This section reports band gap, mean nearest-neighbour distance and lattice parameter c of 6 crystals of space group Pm, computed with HSE06+D3(BJ) in the unnamed plane-wave code. Unlike the other columns, the mean atomic mass is obtained from the formula and not computed.

| crystal | band gap (eV) | mean nearest-neighbour distance (Å) | c (Å) | mean atomic mass (u) |
|---|---|---|---|---|
| HfTiS6 | 1.45 | 2.27 | 8.69 | 52.3 |
| NbSO | 0.00 | 2.16 | 5.79 | 47.0 |
| CdHg3O4 | 1.50 | 2.03 | 6.79 | 97.3 |
| HfTiO6 | 3.90 | 1.75 | 7.02 | 40.3 |
| Ga4Te3Se | 0.72 | 2.51 | 8.41 | 92.6 |
| ZrTiS6 | 1.44 | 2.28 | 8.69 | 41.4 |

At the upper end of the mean nearest-neighbour distance range is Ga4Te3Se with 2.51 Å. At the lower end is HfTiO6 with 1.75 Å. There is a tendency for the mean nearest-neighbour distance to be smaller in crystals whose band gap is larger, with some exceptions. The tendency does not hold for ZrTiS6 compared with NbSO. With a larger band gap (1.44 eV, against 0.00 eV for NbSO), ZrTiS6 has a larger mean nearest-neighbour distance, 2.28 Å against 2.16 Å.